# Results on effective hole mass, refractive index, Young's modulus and longitudinal speed of sound for crystals that contain tellurium

Listed below are the effective hole mass, refractive index, Young's modulus and longitudinal speed of sound of 9 crystals that contain tellurium. All values are calculated, with PBEsol as the method and VASP as the program.

```
crystal,hole mass (mₑ),long-wavelength refractive index,Young's modulus (GPa),longitudinal speed of sound (km/s)
BeTe (zinc blende),0.275,2.7,99.64,4.72
SrCa3Te4 (Pm-3m),0.304,2.6,60.04,3.95
LiAlTe2 (I-42d),0.395,2.5,32.45,3.37
Sr4Te3S (Pm-3m),0.343,2.4,59.23,3.88
MgTe (wurtzite),0.444,2.4,30.31,3.69
CuTeCN (R3m),0.316,2.3,38.16,3.94
SrTeO3 (P2_1/m),0.501,2.2,59.46,3.99
Al6TeO12 (R-3),1.101,1.9,298.23,9.07
K3NaTeSeO6 (P3),1.947,1.7,34.17,3.61
```

The largest effective hole mass in the table belongs to K3NaTeSeO6 (1.947 mₑ), the smallest to BeTe (0.275 mₑ). On the whole, refractive index and effective hole mass move in opposite directions across the table, although individual crystals depart from this. This does not hold for LiAlTe2 and CuTeCN. The refractive index is 2.5 for LiAlTe2 and 2.3 for CuTeCN, while the effective hole mass is 0.395 mₑ and 0.316 mₑ, so the effective hole mass of LiAlTe2 is larger.